Table of minimum direct gap, ionisation energy and mean nearest-neighbour distance for single layers that contain iodine

This table gives minimum direct gap, ionisation energy and mean nearest-neighbour distance for 15 single layers that contain iodine. They were computed in VASP at the r2SCAN level.

```
crystal,minimum direct gap (eV),ionisation energy (eV),mean nearest-neighbour distance (Å)
TaIBrO,1.4,5.3,2.333
NbS2I2,1.8,5.8,2.488
AuI,2.7,5.1,2.620
GaI3,1.8,6.4,2.795
HgI2,2.2,6.5,2.836
InI3,2.3,6.7,2.939
ZrI2,0.6,4.3,2.943
ThTe2I2,1.8,5.7,3.007
GeI2,2.8,6.1,3.015
SbI3,2.6,6.4,3.040
BiI3,3.1,6.8,3.098
CaI2,4.9,7.1,3.152
InI,2.6,5.1,3.182
PbI2,3.3,6.7,3.256
KI,4.8,6.0,3.501
```

A larger mean nearest-neighbour distance is, as a rule, accompanied by a larger minimum direct gap. ThTe2I2 and AuI go against this tendency. The mean nearest-neighbour distance of ThTe2I2 is larger (3.007 Å against 2.620 Å), yet its minimum direct gap is smaller: 1.8 eV against 2.7 eV. Another case runs against the trend: ZrI2 has a larger mean nearest-neighbour distance than NbS2I2 (2.943 Å and 2.488 Å), but the minimum direct gap of ZrI2 is smaller, with 0.6 eV against 1.8 eV.